My calculations with vdW-DF-C09 in SIESTA 5.4.2 gave the band gap and formation energy of the 10 crystals of space group P6_3mc shown in the table.

```
crystal,band gap (eV),formation energy (eV/atom)
SiC,2.16,-0.2590
HgS,0.00,-0.3631
Ga2TeSe,0.35,-0.4240
Al2TeSe,0.86,-0.5120
GaSe,0.74,-0.5861
LaAuSn,0.00,-0.8586
LaAuGe,0.00,-0.8767
TaNbCN,0.00,-1.1242
SrReO3,0.00,-2.2055
BaReO3,0.00,-2.2697
```

- At the top of the range for formation energy is SiC with -0.2590 eV/atom, and at the bottom is BaReO3 with -2.2697 eV/atom.
- In general I found that a higher formation energy goes together with a larger band gap, but not in every case.
- An example that breaks the pattern is HgS compared with GaSe. Its formation energy (-0.3631 eV/atom) is higher than that of GaSe (-0.5861 eV/atom), and still its band gap (0.00 eV) is smaller than the 0.74 eV of GaSe.
- I split the table into the 3 crystals that contain selenium and the rest. The first group has a mean formation energy of -0.5074 eV/atom, the second one of -1.1367 eV/atom.